Calculated work function and density of states near the Fermi level of single layers

Using VASP 6.6.1, we computed the work function and density of states near the Fermi level of 6 single layers at the PBEsol level. The results are listed in the table. The crystal structures used in these calculations had been relaxed beforehand with PBE+D3(BJ).

| crystal | work function (eV) | DOS within 0.2 eV of the Fermi level (states/eV per atom) |
|---|---|---|
| ReW2MoS8 | 4.062 | 0.5 |
| ZrTe2 | 4.911 | 0.4 |
| ZrHfTaS6 | 5.268 | 0.3 |
| YCI | 4.452 | 0.3 |
| TiSnSe4 | 5.694 | 0.2 |
| Hf3SnSe8 | 5.678 | 0.1 |

A higher density of states near the Fermi level is, for most of the crystals, accompanied by a smaller work function. This trend is not without exceptions. ZrTe2 has a higher density of states near the Fermi level than YCI (0.4 states/eV per atom against 0.3 states/eV per atom), yet its work function is larger (4.911 eV against 4.452 eV).